Calculation setup: MACE-MPA-0, code MACE. The table gives Young's modulus, mean nearest-neighbour distance and bulk modulus for 20 crystals of space group Cmmm. The average atomic mass column is taken from the chemical formula, not computed.

```
crystal	Young's modulus (GPa)	mean nearest-neighbour distance (Å)	bulk modulus (GPa)	mean atomic mass (u)
MoSiGe	358	2.638	185.5	66
CoNi2Pd	236	2.580	194.1	71
MnNi5	235	2.497	183.7	58
NbAl6Mo	234	2.659	152.1	44
MnFe3Co2	219	2.461	163.6	57
Fe2CoPt	217	2.608	208.2	91
MgSb2O6	212	1.976	147.9	40
Fe3Co2Ni	211	2.468	192.9	57
YCoIr4	208	2.611	214.2	153
Fe4Ni3Pt	202	2.529	181.8	74
ErNbO4	200	2.047	164.4	54
Al5CoNi4	200	2.486	174.1	43
Ba2SrZr2SnO9	186	2.260	143.9	54
TiNbPd14	180	2.758	172.7	102
TiCo2Mo	168	2.621	201.8	65
MnPbO4	151	1.979	126.9	54
TaNb3S8	117	2.431	96.0	60
PdIr3Si8	77	2.480	177.1	76
CaLiCu4	73	2.586	54.8	50
BaCaAl8	68	2.816	54.2	39
```

Bulk modulus ranges from 54.2 GPa for BaCaAl8 to 214.2 GPa for YCoIr4. As a rule, mean atomic mass and bulk modulus go up together here: a higher mean atomic mass mostly comes with a higher bulk modulus.

TaNb3S8 goes against this: its mean atomic mass is higher than that of Al5CoNi4 (60 u against 43 u), yet its bulk modulus is lower (96.0 GPa against 174.1 GPa). 7 of the crystals contain cobalt. Their mean bulk modulus is 192.7 GPa, compared with 141.6 GPa for the rest.